The Poisson's ratio, transverse speed of sound, longitudinal speed of sound and formation energy shown for these 13 crystals that contain ruthenium come from MACE-MPA-0 calculations run in MACE.

```
crystal         structure  Poisson's ratio  transverse speed of sound (km/s)  longitudinal speed of sound (km/s)  formation energy (eV/atom)
Co2RhRu              P2/m           0.3872                             2.308                               5.380                        0.32
NiCu2Ru              Pmm2           0.3288                             2.574                               5.096                        0.16
CoRu2Mo            P4/mmm           0.2931                             3.513                               6.492                        0.03
Al8Cu3Ru               C2           0.3360                             3.001                               6.038                       -0.27
CoNi2RuGe4             Pm           0.3116                             2.651                               5.069                       -0.27
Co2PdRu2Si10          R3m           0.4312                             2.080                               5.981                       -0.34
Zr2RuC           P6_3/mmc           0.3284                             2.706                               5.354                       -0.51
TiRuWN3                Pm           0.3400                             2.734                               5.552                       -0.52
CoPtRu6Si8             Pm           0.2699                             3.597                               6.407                       -0.61
MnRuP2             Pmc2_1           0.2539                             4.074                               7.094                       -0.63
Al2CoRu           Heusler           0.2453                             4.201                               7.232                       -0.65
AlRu            CsCl type           0.2382                             3.931                               6.707                       -0.67
Ti3Al3Co2IrRu3       Imm2           0.2854                             3.664                               6.686                       -0.78
```

In most cases, a crystal with a higher formation energy has a lower transverse speed of sound. CoRu2Mo runs against this: its formation energy is higher than that of Co2PdRu2Si10 (0.03 eV/atom against -0.34 eV/atom), yet its transverse speed of sound is higher (3.513 km/s against 2.080 km/s). Averaged over the 4 crystals that contain aluminium, the formation energy is -0.59 eV/atom, against -0.26 eV/atom for the rest.